Crystals of space group P3m1 that contain phosphorus: elastic constant C13 and Debye temperature

For 13 crystals of space group P3m1 that contain phosphorus, we calculated elastic constant C13 and Debye temperature with r2SCAN, using GPAW. The results are given in the following table. These calculations say nothing about whether all of the crystals can be made, and some of them have so far been described only on paper.

```
crystal     C13 (GPa)  elastic Debye temperature (K)
Al3SbP2            38                            430
AlInAsP            36                            341
AlGa2SbP2          36                            383
Al3Ga3As5P         37                            389
Al3In3As5P         36                            319
In3SbP2            33                            257
Ga3SbP2            35                            363
Ga3InAsP3          36                            373
Ga3As2P            37                            376
In2AsP             34                            273
Ga2BP3             51                            531
AlGaInP3           42                            407
AlInP2             40                            389
```

The elastic constant C13 ranges from 33 GPa for In3SbP2 to 51 GPa for Ga2BP3. When the crystals are compared pairwise, the one with the higher Debye temperature mostly has the higher elastic constant C13 too. Against this trend, Ga3SbP2 has a higher Debye temperature than Al3In3As5P (363 K versus 319 K), and still the elastic constant C13 of Ga3SbP2 is lower: 35 GPa against 36 GPa. Each step down the group in the series Al3SbP2 38 GPa, Ga3SbP2 35 GPa, In3SbP2 33 GPa brings a lower value of the elastic constant C13.